Calculated volume per atom, minimum direct gap and density for crystals of space group I-42m

The table lists the volume per atom, minimum direct gap and density of 7 crystals of space group I-42m, calculated with optB88-vdW in CP2K 2026.2.

```
crystal,volume per atom (Å³),minimum direct gap (eV),density (g/cm³)
NaAg2PS4,22.9,1.815,3.60
RbAg2PS4,23.7,1.757,4.04
KAg2PS4,22.9,1.596,3.75
LiAg2PS4,21.7,1.543,3.66
HfZnCu2S4,20.3,1.170,5.10
CsRbHf2Cu2N4,19.1,0.841,6.58
GaCd2AgSe4,28.1,0.224,5.31
```

Across the table, the volume per atom says little about the density. The relation is simple: density is mean atomic mass over volume per atom. Masses in u and volumes in Å³ give g/cm³ after multiplying by 1.6605. GaCd2AgSe4 has the largest volume per atom, 28.1 Å³, while CsRbHf2Cu2N4 has the smallest, 19.1 Å³.